# Values of work function and density of states near the Fermi level in films with (100) faces

This entry gives the calculated work function and density of states near the Fermi level for 19 films with (100) faces, obtained with PBE in SIESTA 5.4.2. The crystal structures come from an earlier relaxation with a different method, LDA.

| crystal | crystal structure | film | work function (eV) | DOS within 0.2 eV of the Fermi level (states/eV per atom) |
|---|---|---|---|---|
| HfTi5N6(100) | C2/m | 9.0 Å | 2.8 | 0.34 |
| W3Si4Ge2(100) | – | 12 Å, Si at the surface | 4.5 | 0.40 |
| VO2(100) | P4_2/mnm | 6.8 Å | 5.3 | 0.84 |
| PdPtSi2(100) | Pmn2_1 | 7.1 Å | 4.7 | 0.37 |
| CaZnBeGe2(100) | P4/nmm | 6.1 Å | 4.0 | 0.43 |
| Ti5WC6(100) | C2/m | 19.2 Å | 3.9 | 0.25 |
| Zr4ZnPt(100) | C2/m | 10.7 Å | 2.9 | 1.13 |
| Zn3Al8Tl4Pt3(100) | – | 9 Å, Tl at the surface | 3.8 | 0.45 |
| Nb2W3Mo2(100) | C2/m | 9.9 Å | 3.4 | 0.75 |
| VW3Si3Ge2(100) | – | 12 Å, V at the surface | 3.3 | 0.47 |
| TaW3Si3Ge2(100) | – | 12 Å, Ta at the surface | 3.0 | 0.38 |
| LaGa3Pd(100) | I-4m2 | 6.3 Å | 3.4 | 0.58 |
| YIr2Si2(100) | I4/mmm | 12.0 Å | 4.1 | 0.48 |
| NiRu(100) | C2/m | 8.3 Å | 4.9 | 1.39 |
| Zn3Al8In4Pt3(100) | – | 9 Å, In at the surface | 4.0 | 0.48 |
| TiGe2(100) | Fddd | 3.7 Å | 3.8 | 0.66 |
| ZrHf3N4(100) | Imm2 | 6.2 Å | 3.3 | 0.61 |
| Nb2W2Mo(100) | C2/m | 19.4 Å | 3.1 | 0.58 |
| Ta2NbAl9(100) | C2/m | 6.8 Å | 4.2 | 0.45 |

Of all entries, NiRu(100) has the highest density of states near the Fermi level (1.39 states/eV per atom) and Ti5WC6(100) the lowest density of states near the Fermi level (0.25 states/eV per atom). Knowing the density of states near the Fermi level of a crystal here says little about its work function.